In this section we turn to 11 crystals of space group C2, whose band gaps were calculated with MS2 using GPAW and are set out in the table below. All structures had first been relaxed with PBE, and the present calculations were carried out on these relaxed structures. The mean atomic mass in the table is not a result of the calculations but follows directly from the chemical formula.

| crystal | mean atomic mass (u) | band gap (eV) |
|---|---|---|
| SnSiO4 | 35 | 3.3 |
| TiWBi2O8 | 65 | 2.1 |
| TiGe2O6 | 32 | 4.4 |
| TiMoBi2O8 | 57 | 1.8 |
| SiCO4 | 17 | 6.7 |
| LiAlSiGeO6 | 23 | 4.4 |
| Al2AsP | 40 | 1.8 |
| Ga2AsP | 61 | 1.3 |
| Li2TaNbO6 | 38 | 4.1 |
| Al7As4P3 | 42 | 1.9 |
| In2AsP | 84 | 0.3 |

The band gaps range from 0.3 eV for In2AsP up to 6.7 eV for SiCO4. A tendency can be seen between the two properties, in that a larger band gap usually comes with a lower mean atomic mass. A departure from this tendency is seen for TiWBi2O8 and Al2AsP. Of the two, TiWBi2O8 has the larger band gap, 2.1 eV compared with 1.8 eV, whereas its mean atomic mass, 65 u, is higher than the 40 u of Al2AsP.